For 6 crystals of space group R3c that contain oxygen, the table gives density, lattice parameter c and minimum direct gap as calculated with TPSS in VASP.

```json
[
  {"crystal": "HfZnO3", "density (g/cm³)": 8.325, "c (Å)": 14.3329, "minimum direct gap (eV)": 3.571},
  {"crystal": "MgHfO3", "density (g/cm³)": 7.272, "c (Å)": 14.2216, "minimum direct gap (eV)": 5.312},
  {"crystal": "ZnSnO3", "density (g/cm³)": 6.721, "c (Å)": 14.0755, "minimum direct gap (eV)": 1.302},
  {"crystal": "MgTiO3", "density (g/cm³)": 3.861, "c (Å)": 13.7619, "minimum direct gap (eV)": 3.582},
  {"crystal": "ZnGeO3", "density (g/cm³)": 6.283, "c (Å)": 13.1860, "minimum direct gap (eV)": 1.541},
  {"crystal": "MgSiO3", "density (g/cm³)": 3.927, "c (Å)": 12.4497, "minimum direct gap (eV)": 5.620}
]
```

HfZnO3 shows the highest density here (8.325 g/cm³), MgTiO3 the lowest (3.861 g/cm³). The lattice parameter c and the density tend to rise together: a crystal whose lattice parameter c is larger usually has a higher density.

Against the trend, the density of MgTiO3 (3.861 g/cm³) is lower than that of ZnGeO3 (6.283 g/cm³), even though the lattice parameter c of MgTiO3 is larger, 13.7619 Å against 13.1860 Å. On average, the density is 7.110 g/cm³ for the 3 crystals that contain zinc and 5.020 g/cm³ for the others.